**Films that contain oxygen: ionisation energy, minimum direct gap and electron affinity**

HISS calculations in the unnamed plane-wave code supply the ionisation energy, minimum direct gap and electron affinity for the 10 films that contain oxygen of this table. Structural relaxation preceded these calculations and used HSE06.

```
crystal,crystal structure,film,ionisation energy (eV),minimum direct gap (eV),electron affinity (eV)
SrTa2O6(11-20),P-31m,7.9 Å,9.259,6.7,2.6
ScVO4(101),I4_1/a,4.4 Å,9.053,5.8,3.4
ZnSiO3(11-20),R-3,4.8 Å,8.642,5.6,3.1
Ca2Ge3O8(110),C2/m,10.3 Å,8.390,5.8,2.6
In2O3(11-20),R-3c,8.3 Å,8.161,2.9,5.2
Ag2SeO4(001),Fddd,15.7 Å,7.992,3.4,4.6
TeO2(100),P2_12_12_1,4.3 Å,7.330,5.5,1.8
GaBiO3(001),Pcca,5.0 Å,6.441,4.3,2.2
CuScO2(11-20),R-3m,9.6 Å,5.462,4.2,1.3
Bi2SO2(001),Pnnm,9.5 Å,5.393,1.7,3.8
```

Of the crystals listed, SrTa2O6(11-20) has the highest ionisation energy, at 9.259 eV, and Bi2SO2(001) the lowest, at 5.393 eV. A higher ionisation energy mostly goes with a larger minimum direct gap. In2O3(11-20) runs against this: its ionisation energy is higher than that of GaBiO3(001) (8.161 eV against 6.441 eV), yet its minimum direct gap is smaller (2.9 eV against 4.3 eV). A near match in ionisation energy (5.462 eV for CuScO2(11-20), 5.393 eV for Bi2SO2(001)) comes with a clear gap in minimum direct gap (4.2 eV against 1.7 eV).